The table below lists the mean nearest-neighbour distance and formation energy of 10 crystals of space group P6_3/mmc, all calculated with PET-OMat-S in UPET 0.3.1.

| crystal | mean nearest-neighbour distance (Å) | formation energy (eV/atom) |
|---|---|---|
| Fe2W | 2.44 | -0.02 |
| NbCo2 | 2.50 | -0.15 |
| NiSb | 2.51 | 0.03 |
| Co2Sn | 2.52 | 0.14 |
| Ni2Sn | 2.53 | -0.16 |
| Pd2Ge | 2.61 | -0.41 |
| TiAlPt | 2.62 | -0.92 |
| ScInS2 | 2.74 | -1.32 |
| Pr2Ni2I | 2.84 | -0.72 |
| LaGaAu | 2.89 | -0.78 |

The highest formation energy here belongs to Co2Sn, at 0.14 eV/atom. The lowest formation energy belongs to ScInS2, at -1.32 eV/atom. Crystals with a larger mean nearest-neighbour distance mostly have a lower formation energy, though not in every case. Co2Sn and Fe2W go against it. The mean nearest-neighbour distance of Co2Sn is larger than that of Fe2W (2.52 Å and 2.44 Å), but the formation energy of Co2Sn is higher: 0.14 eV/atom compared with -0.02 eV/atom.